Computed formation energy, density of states near the Fermi level and net spin moment per atom of crystals of space group I-4m2

Using PBEsol within VASP, we calculated the formation energy, density of states near the Fermi level and net spin moment per atom of 21 crystals of space group I-4m2. The results are collected in the table. These results do not show that every crystal considered can be synthesised. Several of the structures are hypothetical.

\begin{tabular}{lrrr}
\hline
crystal & formation energy (eV/atom) & DOS within 0.2 eV of the Fermi level (states/eV per atom) & net moment per atom (μB) \\
\hline
Cu2PtRh & 0.0078 & 1.29 & 0.08 \\
SmIn2FeNi & -0.0017 & 2.46 & 1.62 \\
BaNbMnBi2 & -0.1024 & 0.55 & 0.39 \\
BaNbMnSb2 & -0.3389 & 0.58 & 0.43 \\
KMnRuAs2 & -0.3473 & 0.48 & 0.47 \\
FeNiB2 & -0.3807 & 0.60 & 0.22 \\
CaCoNiSb2 & -0.4102 & 0.82 & 0.13 \\
Ba2VMnSb4 & -0.4325 & 0.74 & 0.55 \\
LaCoAgGe2 & -0.4499 & 0.74 & 0.26 \\
GdFeCoGe2 & -0.6209 & 0.58 & 1.41 \\
BaCoPtAs2 & -0.6278 & 0.71 & 0.23 \\
BaNbMnAs2 & -0.6552 & 0.50 & 0.40 \\
LaCoNiGe2 & -0.6693 & 0.75 & 0.25 \\
SrVNiAs2 & -0.7206 & 0.49 & 0.20 \\
Zn2CuO3 & -1.1025 & 0.49 & 0.15 \\
Li2MnCoO4 & -1.7107 & 0.26 & 0.50 \\
ErSbO4 & -2.2820 & 0.97 & 0.50 \\
NbCrO4 & -2.4084 & 0.14 & 0.49 \\
ErVO4 & -2.6656 & 1.01 & 0.50 \\
HfVO4 & -2.9638 & 0.55 & 0.16 \\
ErTaO4 & -3.1391 & 1.07 & 0.50 \\
\hline
\end{tabular}

The present results reveal no clear association between formation energy and net spin moment per atom. With formation energy values of -0.6209 eV/atom and -0.6278 eV/atom, GdFeCoGe2 and BaCoPtAs2 are nearly matched, yet their net spin moment per atom is 1.41 μB and 0.23 μB, respectively.